**Effective electron mass and lattice parameter a of crystals of space group Fd-3m that contain oxygen from calculation**

For 7 crystals of space group Fd-3m that contain oxygen, the effective electron mass and lattice parameter a given in the table were obtained from PBE calculations performed with the unnamed plane-wave code.

```
crystal   electron mass (mₑ)  a (Å)
La2Zr2O7                1.08  10.86
TaAgO3                  0.41  10.53
La2Si2O7                0.34  10.07
AgNbO3                  0.43  10.52
VAgO3                   0.53   9.97
In2Ge2O7                0.17   9.87
La2Hf2O7                2.42  10.83
```

A larger lattice parameter a is mostly found in crystals whose effective electron mass is also larger. Not all pairs follow the trend. For VAgO3, the effective electron mass is larger than for TaAgO3 (0.53 mₑ against 0.41 mₑ), while the lattice parameter a of VAgO3 (9.97 Å) is smaller than that of TaAgO3 (10.53 Å).

The lattice parameter a is largest for La2Zr2O7 (10.86 Å) and smallest for In2Ge2O7 (9.87 Å). The 3 crystals that contain lanthanum have a mean lattice parameter a of 10.59 Å, while the remaining ones average 10.22 Å.